### Table of density, formation energy and volume per atom for crystals of space group R-3m

Calculations with vdW-DF-cx in SIESTA gave the density, formation energy and volume per atom shown here for 7 crystals of space group R-3m.

```
crystal   density (g/cm³)  formation energy (eV/atom)  volume per atom (Å³)
Ga2Te2Se              6.2                      -0.261                  25.6
InCuF4                5.6                      -1.984                  12.6
PdBrCl                5.7                      -0.478                  21.7
TlCuF4                7.2                      -1.614                  13.2
Sc2Te2Se              5.2                      -1.427                  27.0
GaCuF4                5.2                      -1.955                  11.2
Sb2Te3                6.4                      -0.137                  32.7
```

- GaCuF4 has the smallest volume per atom in the table, at 11.2 Å³. The largest volume per atom, 32.7 Å³, is found for Sb2Te3.
- A larger volume per atom mostly goes with a higher formation energy in this set.
- The tendency does not hold in every case. Compare InCuF4 and GaCuF4: the former has the larger volume per atom (12.6 Å³ against 11.2 Å³), but its formation energy is lower (-1.984 eV/atom against -1.955 eV/atom).
- In GaCuF4 11.2 Å³, InCuF4 12.6 Å³, TlCuF4 13.2 Å³, only one element changes, and the volume per atom increases with each step down its group.